# Table of maximum zone-centre phonon frequency without LO shift, Debye temperature and formation energy for crystals of space group Pmm2

We calculated the maximum zone-centre phonon frequency without LO shift, Debye temperature and formation energy of 12 crystals of space group Pmm2. The method was PBEsol. The program was VASP 6.6.1. The results are collected in the table below. Not every crystal here has been made. Some exist only on paper, and calculations of this kind cannot tell us which ones can be.

```
crystal,"max. phonon at Γ, no LO shift (cm⁻¹)",elastic Debye temperature (K),formation energy (eV/atom)
Cs2TaNbO6,866,295.6,-2.602
BaSrZr2O6,752,518.8,-3.380
Al5InP6,452,467.2,-0.506
Al4SbAsP2,399,399.8,-0.380
AlGaBiP,381,261.6,-0.092
Al3GaSb2As2,356,311.7,-0.222
Mg3HgSe2S2,356,224.5,-1.019
GaInAsP,319,309.3,-0.252
GaTlAsP,311,256.2,-0.049
GaInSbP,299,265.9,-0.123
TlCuSeS,255,200.4,-0.218
Ga2In2Sb3As,221,227.7,-0.108
```

Let us start with the Debye temperature. BaSrZr2O6 has the highest Debye temperature in the table, at 518.8 K. TlCuSeS has the lowest, at 200.4 K. Now compare the Debye temperature with the maximum zone-centre phonon frequency without LO shift. Crystals with a higher Debye temperature mostly have a higher maximum zone-centre phonon frequency without LO shift as well. This is a tendency, not a strict rule. Be careful with this trend. For GaInSbP, the Debye temperature is 265.9 K and the maximum zone-centre phonon frequency without LO shift is 299 cm⁻¹. For Mg3HgSe2S2, the Debye temperature is 224.5 K and the maximum zone-centre phonon frequency without LO shift is 356 cm⁻¹. Here the higher Debye temperature comes with a maximum zone-centre phonon frequency without LO shift that is lower.